For 8 crystals that contain scandium I calculated the density and elastic constant C11 with PBEsol, using VASP, and the following table sets out the results.

```
crystal	structure	density (g/cm³)	C11 (GPa)
ScCdPS	R3m	3.7	80
Y3ScP4	Pm-3m	4.3	224
YSc4N5	I4/m	4.8	406
YScAlN3	P3m1	5.0	372
Sc3BiO6	R3	5.8	279
YScInN3	P3m1	6.4	357
Sc2InBiN4	P4/mmm	7.5	320
ScGaBi2O6	R-3	8.2	246
```

Of the crystals in the table, ScGaBi2O6 has the highest density (8.2 g/cm³) and ScCdPS the lowest (3.7 g/cm³). A plot of elastic constant C11 against density for these crystals would show no clear trend. If I average the density over the 3 crystals that contain bismuth, I get 7.2 g/cm³. For the rest the mean is 4.8 g/cm³.